### Crystals of four elements, effective hole mass, effective electron mass and band gap

Table of effective hole mass, effective electron mass and band gap, calculated with PBE in CP2K, covering 18 crystals of four elements. These calculations use geometries relaxed earlier with PBEsol. The column of mean atomic mass was worked out from the formulae, not calculated.

\begin{tabular}{lrrrrr}
\hline
crystal & structure & hole mass (mₑ) & electron mass (mₑ) & mean atomic mass (u) & band gap (eV) \\
\hline
Li8SiGeO8 & Amm2 & 2.8 & 0.64 & 15.8 & 4.63 \\
Sc2Al3In3O12 & R3 & 3.3 & 0.35 & 35.4 & 3.14 \\
Sc2AlInN4 & R-3m & 0.7 & 0.53 & 36.0 & 1.37 \\
BaZrAl2O6 & P2\_1/m & 1.5 & 0.65 & 37.9 & 2.27 \\
LiNb2AgO6 & R32 & 1.9 & 0.59 & 39.7 & 1.27 \\
HfSiGe2O8 & Cmmm & 1.7 & 0.33 & 40.0 & 2.30 \\
YSc2InN4 & I-4m2 & 0.4 & 0.29 & 43.7 & 0.74 \\
ScGaIn2O6 & R3 & 2.0 & 0.29 & 44.0 & 2.49 \\
Mg2HfSnO6 & R3 & 1.9 & 0.41 & 44.2 & 3.54 \\
AlCuBrN & I2\_12\_12\_1 & 1.2 & 0.29 & 46.1 & 0.38 \\
TaNb2SbO10 & P4mm & 1.5 & 0.38 & 46.3 & 1.02 \\
HfSiSn2O8 & I-4 & 3.0 & 0.33 & 47.7 & 2.32 \\
Sr2ZrSnO6 & P4/m & 1.2 & 0.43 & 48.1 & 3.32 \\
LiSn2BiO6 & R3 & 1.7 & 1.01 & 54.9 & 1.90 \\
Ba3ZrHf2O9 & P-3m1 & 1.1 & 0.46 & 66.9 & 3.42 \\
Sr2CrHgS4 & P4/mmm & 0.2 & 0.51 & 69.5 & 0.57 \\
ZrPbBi2O6 & Pmm2 & 1.1 & 0.66 & 81.2 & 0.89 \\
Cs2SnPbI6 & P4/m & 0.1 & 0.13 & 135.3 & 0.74 \\
\hline
\end{tabular}

Sorting by effective electron mass does not put the band gap in any recognisable order. Taking only the 3 crystals that contain lithium gives a mean effective electron mass of 0.75 mₑ. All other entries give 0.40 mₑ.